**Lattice parameter a and density of crystals of space group Pm-3n**

This exercise uses 13 crystals of space group Pm-3n. Their lattice parameter a and density come from calculations with r2SCAN in VASP 6.6.1. The mean atomic mass does not come from the calculations. It is found from the formula alone.

```
crystal   a (Å)  mean atomic mass (u)  density (g/cm³)
AuHg3    5.6363                   200            14.81
Ta3Au    5.2139                   185            17.33
Ta3Ga    5.1665                   153            14.75
Zr3Au    5.5102                   118             9.34
RhMo3    4.9602                    98            10.63
Nb       5.2850                    93             8.36
V3Pb     4.9966                    90             9.59
Cr3Ir    4.6051                    87            11.84
Mo3Si    4.8877                    79             8.99
Nb3Al    5.1799                    76             7.30
V3Sb     4.9096                    69             7.71
Ti3Sb    5.2070                    66             6.24
V3Ge     4.7406                    56             7.03
```

The density and the mean atomic mass mostly rise together. A crystal with a higher density usually has a higher mean atomic mass. Cr3Ir has a higher density than Zr3Au (11.84 g/cm³ against 9.34 g/cm³). Yet its mean atomic mass is lower: 87 u against 118 u.

Zr3Au has heavier atoms than Cr3Ir, yet it is less dense. The reason is the volume per atom, which is 20.9 Å³ for Zr3Au and 12.2 Å³ for Cr3Ir. Since density is mean atomic mass divided by this volume, the extra room decides the result. On average, the density is 13.83 g/cm³ for the crystals that contain gold, of which there are 3. It is 9.24 g/cm³ for the rest.